In the table below are the mean nearest-neighbour distance and surface energy of 13 films that contain boron. These values were not taken from elsewhere but calculated by us with PET-OMat-S in UPET 0.3.1.

| crystal | crystal structure | film | mean nearest-neighbour distance (Å) | surface energy (J/m²) |
|---|---|---|---|---|
| TlBS3(010) | P2_1/c | 5.9 Å | 2.167 | 0.021 |
| LaNiBN(001) | P4/nmm | 7.5 Å | 1.905 | 0.729 |
| B5SbAs4(11-20) | R3m | 3.4 Å | 2.001 | 0.977 |
| YB6(111) | Pm-3m | 7.1 Å | 1.793 | 1.434 |
| ZrNbSiB(11-20) | R3m | 3.4 Å | 2.248 | 2.056 |
| Ni2B(101) | I4/mcm | 8.1 Å | 2.044 | 2.273 |
| Zr2BC(10-10) | R-3m | 4.8 Å | 2.147 | 2.315 |
| SrB6(110) | Pm-3m | 5.9 Å | 1.876 | 2.577 |
| Fe2B(101) | I4/mcm | 8.0 Å | 2.067 | 2.733 |
| FeNiB2(100) | Pmn2_1 | 6.1 Å | 1.924 | 2.800 |
| AlFe2B2(100) | Cmmm | 8.7 Å | 1.991 | 2.814 |
| FeCoB2(010) | Pmc2_1 | 7.8 Å | 1.921 | 2.933 |
| FeB(001) | Cmcm | 10.3 Å | 1.947 | 3.028 |

No consistent trend links the mean nearest-neighbour distance to the surface energy across these crystals.